**Selenium-doped crystals: distance to the site's neighbours and change in volume per atom**

The table lists the distance to the site's neighbours and change in volume per atom of 9 selenium-doped crystals, calculated with PET-OMAD-S in UPET.

| crystal | crystal structure | defect | mean distance to neighbours (Å) | change in volume (%) |
|---|---|---|---|---|
| HfTi2CN2 | I4/mmm | Se-doped, cell of 30 atoms | 2.4312 | 5.32 |
| TiS | NiAs type | Se-doped, cell of 36 atoms | 2.5323 | 0.94 |
| WN | WC type | Se-doped, cell of 36 atoms | 2.4158 | 3.92 |
| In2SbP | R3m | Se-doped, cell of 28 atoms | 2.7225 | -1.06 |
| GeTe | R3m | Se-doped, cell of 32 atoms | 2.9137 | -0.69 |
| GaP | zinc blende | Se-doped, cell of 32 atoms | 2.5194 | 1.01 |
| ZnCdTe2 | P3m1 | Se-doped, cell of 36 atoms | 2.5943 | -1.14 |
| CdS | wurtzite | Se-doped, cell of 36 atoms | 2.6155 | 0.72 |
| CdAs2 | I4_122 | Se-doped, cell of 24 atoms | 2.6737 | 0.58 |

There is a tendency for the change in volume per atom to be smaller in crystals whose distance to the site's neighbours is larger. Se-doped GeTe has a larger distance to the site's neighbours than Se-doped ZnCdTe2 (2.9137 Å against 2.5943 Å), but its change in volume per atom is larger (-0.69 % against -1.14 %). The distance to the site's neighbours is largest for Se-doped GeTe (2.9137 Å) and smallest for Se-doped WN (2.4158 Å).